The table lists work function and density of states near the Fermi level for 8 films that contain nickel. All values were calculated at the LDA level with SIESTA. Before the property calculations, each structure was relaxed with PBE.

| crystal | crystal structure | film | work function (eV) | DOS within 0.2 eV of the Fermi level (states/eV per atom) |
|---|---|---|---|---|
| Al2Ni(001) | Immm | 16.0 Å | 4.03 | 0.48 |
| NbAl2Ni(100) | I-4m2 | 5.7 Å | 4.08 | 0.77 |
| TiNiSi(100) | P4/nmm | 5.4 Å | 4.13 | 1.02 |
| AlNiCu(100) | Imm2 | 5.5 Å | 4.27 | 0.56 |
| NiCu2(100) | C2/m | 15.2 Å | 4.37 | 0.87 |
| NbNi3(100) | Pmmn | 6.4 Å | 4.78 | 0.52 |
| NiIrSi2(100) | Pmn2_1 | 7.0 Å | 4.89 | 0.51 |
| NiPtSi2(010) | Pmc2_1 | 5.9 Å | 4.92 | 0.61 |

Density of states near the Fermi level and work function show no clear relation in this table. Of all entries, NiPtSi2(010) has the largest work function, at 4.92 eV, and Al2Ni(001) the smallest, at 4.03 eV. For the 3 entries that contain aluminium, the mean work function is 4.13 eV. It is 4.62 eV for all other entries.